Values of band gap and ionisation energy are given for 7 films that contain antimony. All were calculated with r2SCAN+D4 in VASP 6.6.1. The crystal structures were relaxed beforehand with PBE.

| crystal | crystal structure | film | band gap (eV) | ionisation energy (eV) |
|---|---|---|---|---|
| Al5SbAsP3(100) | – | 8 Å, Sb at the surface | 1.5 | 5.7 |
| Al4SbAs2P(11-20) | – | 8 Å, Sb at the surface | 1.2 | 5.4 |
| Al8BiSbAs4P2(11-20) | – | 8 Å, Bi at the surface | 1.2 | 5.2 |
| Ga2InSb2As(11-20) | P3m1 | 4.4 Å | 1.4 | 5.2 |
| Ga3Sb2As(11-20) | P3m1 | 4.3 Å | 1.3 | 5.2 |
| GaInSb2(11-20) | P3m1 | 9.1 Å | 1.1 | 5.0 |
| Al2SbP(110) | – | 8 Å, Sb at the surface | 0.4 | 4.6 |

Crystals with a larger band gap tend to have a higher ionisation energy. The tendency does not hold in every case. Compare Ga2InSb2As(11-20) and Al4SbAs2P(11-20): the former has the larger band gap (1.4 eV against 1.2 eV), but its ionisation energy is lower (5.2 eV against 5.4 eV). Al2SbP(110) has the smallest band gap in the table, at 0.4 eV. The largest band gap, 1.5 eV, is found for Al5SbAsP3(100).